Results for crystals of two elements: formation energy, volume per atom and maximum zone-centre phonon frequency without LO shift

The table gives formation energy, volume per atom and maximum zone-centre phonon frequency without LO shift of 9 crystals of two elements. These are calculated values, obtained with SevenNet-l3i5 in SevenNet 0.13.0.

```
crystal,structure,formation energy (eV/atom),volume per atom (Å³),"max. phonon at Γ, no LO shift (cm⁻¹)"
Al2O3,P-4m2,-2.37,10.388,831.6
Cr2In,I4/mmm,0.23,14.495,249.0
CaSe,rock salt,-2.02,26.562,158.0
TiNb,Cmmm,0.01,17.670,176.2
WMo3,P2/m,-0.03,16.012,212.5
CoRu,CsCl type,0.17,11.951,174.6
NaCd2,cubic Laves,-0.15,25.663,169.3
Th2In,I4/mcm,-0.19,30.777,166.1
Zr3P4,I-43d,-1.06,17.599,296.5
```

In most cases, a higher maximum zone-centre phonon frequency without LO shift goes with a smaller volume per atom. Zr3P4 and CoRu do not fit. With 296.5 cm⁻¹ against 174.6 cm⁻¹, Zr3P4 has the higher maximum zone-centre phonon frequency without LO shift. Its volume per atom, 17.599 Å³, is nonetheless larger than that of CoRu, 11.951 Å³. The volume per atom ranges from 10.388 Å³ for Al2O3 to 30.777 Å³ for Th2In.